Calculations with PBE, run in Quantum ESPRESSO 7.5, gave the change in volume per atom and distance to the site's neighbours of 9 point defects in crystals that contain bismuth, which are listed in the table.

```
crystal    crystal structure                                           defect  change in volume (%)  mean distance to neighbours (Å)
NaBiF4                  R-3m                       Se-doped, cell of 24 atoms                 7.215                            2.836
K2TaBiO6               Fm-3m                        F-doped, cell of 30 atoms                 3.072                            2.210
GaBi                  P4/nmm                                           25% Cd                 2.351                            3.208
Ga5Bi3P2                Imm2                                           20% Si                 0.642                            2.725
Bi                      R-3m                                         6.25% Pb                -0.730                            3.137
Y2Pt2BiSb                R3m                       Si-doped, cell of 24 atoms                -1.084                            2.735
K2AgBi                  Cmcm                                           25% Ge                -2.511                            2.582
NaBiO3                   R-3                       Mg-doped, cell of 30 atoms                -2.562                            2.212
InBi                  P4/nmm  25% Sn, +0.5% biaxial strain in the (001) plane                -3.257                            3.267
```

Of the crystals in the table, Se-doped NaBiF4 had the largest change in volume per atom, at 7.215 %, and InBi with 25% Sn the smallest change in volume per atom, at -3.257 %. Within this set, knowing the distance to the site's neighbours of a crystal said little about its change in volume per atom. With a distance to the site's neighbours of 2.210 Å for F-doped K2TaBiO6 and 2.212 Å for Mg-doped NaBiO3, the two crystals were close in distance to the site's neighbours, yet their change in volume per atom came out clearly apart, at 3.072 % and -2.562 %.